For this exercise we take 10 crystals that contain manganese and tabulate their Young's modulus and transverse speed of sound, values that were calculated with PBE using Quantum ESPRESSO.

```json
[
  {"crystal": "MnAu (CsCl type)", "Young's modulus (GPa)": 98.55, "transverse speed of sound (km/s)": 1.70},
  {"crystal": "MnTlF3 (cubic perovskite)", "Young's modulus (GPa)": 62.69, "transverse speed of sound (km/s)": 1.88},
  {"crystal": "MnPd (P4/mmm)", "Young's modulus (GPa)": 137.01, "transverse speed of sound (km/s)": 2.41},
  {"crystal": "MnZn3 (Cu3Au type)", "Young's modulus (GPa)": 120.74, "transverse speed of sound (km/s)": 2.51},
  {"crystal": "RbMnF3 (cubic perovskite)", "Young's modulus (GPa)": 72.04, "transverse speed of sound (km/s)": 2.59},
  {"crystal": "MnRh (CsCl type)", "Young's modulus (GPa)": 224.58, "transverse speed of sound (km/s)": 3.01},
  {"crystal": "TiMnCo2 (Heusler)", "Young's modulus (GPa)": 205.31, "transverse speed of sound (km/s)": 3.28},
  {"crystal": "MnIr (P4/mmm)", "Young's modulus (GPa)": 451.87, "transverse speed of sound (km/s)": 3.42},
  {"crystal": "MnAl (P4/mmm)", "Young's modulus (GPa)": 205.55, "transverse speed of sound (km/s)": 4.03},
  {"crystal": "SrMnO3 (cubic perovskite)", "Young's modulus (GPa)": 251.54, "transverse speed of sound (km/s)": 4.26}
]
```

There is a general tendency for the Young's modulus to be higher in crystals whose transverse speed of sound is higher, even if not every pair follows it. RbMnF3 and MnPd go against this tendency. RbMnF3 has the higher transverse speed of sound (2.59 km/s against 2.41 km/s), yet its Young's modulus is lower: 72.04 GPa against 137.01 GPa. The transverse speed of sound ranges from 1.70 km/s for MnAu up to 4.26 km/s for SrMnO3.